### Calculated values of Debye temperature, mean nearest-neighbour distance and Young's modulus for crystals that contain aluminium

For 12 crystals that contain aluminium, the Debye temperature, mean nearest-neighbour distance and Young's modulus were calculated with MACE-MPA-0, using MACE. The results are collected in the following table.

```
crystal                elastic Debye temperature (K)  mean nearest-neighbour distance (Å)  Young's modulus (GPa)
ScAl2N3 (Cc)                                  709.72                               1.9206                 202.62
LaAl2Ga5O12 (R3)                              540.85                               1.9501                 194.04
AlGa4As4P (Imm2)                              331.50                               2.4398                  95.11
Al2FeCo (Heusler)                             651.52                               2.4704                 296.13
Al3Ga4As7 (Cm)                                321.33                               2.4773                  88.63
Al2CoPt (Imm2)                                340.52                               2.5170                 152.57
Ti2MnAl2FeNi2 (P-4m2)                         506.55                               2.5181                 201.49
AlSb3As2P2 (Pm)                               197.74                               2.5591                  40.46
Al5CoRu4 (P4/mmm)                             554.34                               2.5759                 293.70
GaAlSb2 (Ima2)                                249.64                               2.6844                  66.22
AlGa2InSb4 (Pm)                               224.99                               2.6998                  59.93
Al3Ag (P4/mmm)                                278.95                               2.8542                  58.57
```

Crystals with a higher Debye temperature tended to have a smaller mean nearest-neighbour distance. An exception was found in Al5CoRu4 and AlGa4As4P. Although the Debye temperature was higher for Al5CoRu4 (554.34 K) than for AlGa4As4P (331.50 K), the mean nearest-neighbour distance of Al5CoRu4 was larger: 2.5759 Å against 2.4398 Å.

A further exception was Al3Ag. Its Debye temperature (278.95 K) was higher than that of AlSb3As2P2 (197.74 K), yet its mean nearest-neighbour distance (2.8542 Å) was larger than the 2.5591 Å found for AlSb3As2P2. The values of the mean nearest-neighbour distance spanned the range between ScAl2N3, with 1.9206 Å, and Al3Ag, with 2.8542 Å.